Computed gap between filled and empty levels and maximum atomic spin moment for a set of point defects in crystals that contain potassium

The following table reports calculated gap between filled and empty levels and maximum atomic spin moment for 6 point defects in crystals that contain potassium, obtained with LAK in VASP. The crystal structures used in these calculations had been relaxed beforehand with PBEsol.

| crystal | crystal structure | defect | gap between filled and empty levels (eV) | max. spin moment of an atom (μB) |
|---|---|---|---|---|
| K2V2MnO7 | P-42_1m | Zr-doped, cell of 24 atoms | 0.354 | 4.261 |
| K4SnTe4 | P-43m | 25% As | 0.000 | 0.377 |
| K2PdCl4 | P4/mmm | Sr-doped, +0.75% biaxial strain in the (001) plane, cell of 28 atoms | 0.000 | 0.182 |
| CsKCl2 | Cmcm | Cl vacancy (7-fold site), cell of 31 atoms | 0.332 | 0.024 |
| K2WO4 | C2/m | V-doped, cell of 28 atoms | 0.294 | 0.359 |
| KMgF3 | cubic perovskite | Mg vacancy, cell of 39 atoms | 0.000 | 0.214 |

The gap between filled and empty levels and the maximum atomic spin moment vary largely independently of one another in the present data. Among the crystals considered, Zr-doped K2V2MnO7 has the largest maximum atomic spin moment (4.261 μB), whereas the Cl vacancy in CsKCl2 has the smallest maximum atomic spin moment (0.024 μB).